We calculated elastic constant C44 and elastic constant C12 for 11 crystals of space group P4/mmm. The method was PET-MAD-S 1.6, and the program was UPET 0.3.1.

| crystal | C44 (GPa) | C12 (GPa) |
|---|---|---|
| Cs2LiAsBr6 | 10.4 | 15.3 |
| K2IBr | 11.1 | 1.2 |
| Pb2SbBr | 0.7 | 43.4 |
| RhW | 149.7 | 84.3 |
| LaYP2 | 41.1 | 66.9 |
| Al2PN | 121.1 | 75.6 |
| Ti3NbN4 | 83.5 | 244.4 |
| MgHgS2 | 33.1 | 48.3 |
| NaCuBr2 | 12.1 | 31.4 |
| GePbB12 | 16.6 | 43.7 |
| TaNbS2F4 | 25.5 | 26.3 |

On the whole, the elastic constant C12 follows the elastic constant C44 upward. The tendency does not hold for K2IBr and Pb2SbBr. K2IBr has a higher elastic constant C44 (11.1 GPa vs. 0.7 GPa). Its elastic constant C12 is nonetheless lower (1.2 GPa vs. 43.4 GPa). For the 4 crystals that contain bromine, the mean elastic constant C12 is 22.8 GPa. For the rest it is 84.2 GPa. The elastic constant C12 ranges from 1.2 GPa for K2IBr to 244.4 GPa for Ti3NbN4.